### On the distance to the site's neighbours, maximum atomic spin moment, substitution energy and maximum gap near the Fermi level of arsenic-doped crystals

The following table gathers calculated distance to the site's neighbours, maximum atomic spin moment, substitution energy and maximum gap near the Fermi level for 6 arsenic-doped crystals. The calculations were performed in the unnamed code at the r2SCAN+D3(BJ) level.

| crystal | crystal structure | defect | mean distance to neighbours (Å) | max. spin moment of an atom (μB) | substitution energy (eV) | max. gap near the Fermi level (eV) |
|---|---|---|---|---|---|---|
| HfNb3O6 | R-3 | As-doped, cell of 40 atoms | 2.502 | 0.2 | 7.0 | 0.717 |
| In2S3 | R-3c | As-doped, cell of 30 atoms | 2.714 | 0.4 | 2.4 | 0.202 |
| ZnAg2SiS4 | Pc | As-doped, cell of 32 atoms | 2.456 | 0.3 | 2.2 | 1.488 |
| CsAgC2 | P4_2/mmc | As-doped, cell of 32 atoms | 1.734 | 0.3 | 1.6 | 1.718 |
| In2Si2O7 | Fd-3m | As-doped, cell of 44 atoms | 2.345 | 0.2 | 9.7 | 1.059 |
| Li2O | antifluorite | As-doped, cell of 48 atoms | 2.293 | 0.3 | 8.4 | 3.492 |

No crystal in the table exceeds As-doped In2S3 in distance to the site's neighbours (2.714 Å), and none falls below As-doped CsAgC2 (1.734 Å). The distance to the site's neighbours and the maximum gap near the Fermi level broadly move in opposite directions: where the one is larger, the other is usually smaller. Compare As-doped ZnAg2SiS4 with As-doped In2Si2O7. With 2.456 Å against 2.345 Å, As-doped ZnAg2SiS4 has a larger distance to the site's neighbours, yet its maximum gap near the Fermi level of 1.488 eV is larger than the 1.059 eV of As-doped In2Si2O7. All defects considered are neutral. Their energies are taken with respect to exchange of atoms with the pure elements.